The table lists 10 point defects in crystals that contain gallium with their defect formation energy, maximum shift of a host atom and maximum gap near the Fermi level. All values were calculated with LDA in CP2K.

```
crystal      crystal structure                                             defect  defect formation energy (eV)  max. shift of a host atom (Å)  max. gap near the Fermi level (eV)
MgAlGaO4                   R3m                Al-on-Ga antisite, cell of 28 atoms                          -3.3                           0.06                                3.08
AlGa2InO6                   Cm  Al-on-Ga antisite (4-fold site), cell of 30 atoms                          -2.6                           0.08                                1.95
GaP                zinc blende                   O interstitial, cell of 33 atoms                          -1.4                           0.47                                1.26
Al2GaInSb4               I-42m                In-on-Al antisite, cell of 32 atoms                           0.2                           0.12                                0.58
GaInS2                   P-6m2                In-on-Ga antisite, cell of 32 atoms                           0.3                           0.16                                0.94
Ga3InSe4                  P3m1                  Se interstitial, cell of 33 atoms                           0.6                           1.22                                0.34
GaAl3N4                   R-3m                   O interstitial, cell of 33 atoms                           1.4                           0.68                                3.03
GaInSe2                  P-6m2                       In vacancy, cell of 31 atoms                           2.6                           1.33                                0.27
Al2Ga3Sb4As               Imm2         Sb vacancy (site 1 of 4), cell of 49 atoms                           3.1                           0.71                                0.46
GaAlAs2                     Cm         As vacancy (site 1 of 4), cell of 35 atoms                           3.6                           0.43                                0.31
```

- Of all crystals in the table, the Al-on-Ga antisite in MgAlGaO4 has the largest maximum gap near the Fermi level and the In vacancy in GaInSe2 the smallest.
- As a tendency, the maximum gap near the Fermi level is smaller in crystals whose defect formation energy is higher.
- The O interstitial in GaAl3N4 and the In-on-Al antisite in Al2GaInSb4 go against this. The O interstitial in GaAl3N4 has a higher defect formation energy (1.4 eV against 0.2 eV), yet its maximum gap near the Fermi level is larger (3.03 eV against 0.58 eV).

The defects are neutral. Their energies are for atoms exchanged with the pure elements.